**Band gap, surface energy and ionisation energy across films that contain tin**

Below are 8 films that contain tin. For each one, the table shows the band gap, surface energy and ionisation energy that come out of our PBE calculations in CP2K.

```
crystal            crystal structure    film  band gap (eV)  surface energy (J/m²)  ionisation energy (eV)
GeSnO4(001)                   P2_1/c   9.9 Å            0.6                   1.27                     7.7
SnO2(100)                     rutile  14.5 Å            0.8                   1.09                     8.1
BaSn2PbO6(100)                 I-42m   8.8 Å            0.8                   0.94                     5.8
Sr2TiSnO6(100)                  I4/m   5.7 Å            2.9                   0.80                     5.4
Si2Ge2SnC(010)                    Cm   3.7 Å            0.7                   0.59                     4.7
Ge2SnTeSe2(11-20)               P3m1   4.1 Å            1.0                   0.17                     4.9
SnTe(001)                  rock salt  19.2 Å            0.5                   0.14                     4.3
Cs2SnI6(111)                   Fm-3m  20.9 Å            0.3                   0.05                     5.7
```

SnO2(100) has the highest ionisation energy in the table, 8.1 eV, and SnTe(001) has the lowest, 4.3 eV. Surface energy and ionisation energy tend to move together here: a higher surface energy usually comes with a higher ionisation energy.

Compare Si2Ge2SnC(010) with Cs2SnI6(111). With 0.59 J/m² against 0.05 J/m², Si2Ge2SnC(010) has the higher surface energy, yet its ionisation energy of 4.7 eV comes out lower than the 5.7 eV we find for Cs2SnI6(111). The 4 crystals that contain oxygen have a mean ionisation energy of 6.8 eV, and the others have one of 4.9 eV.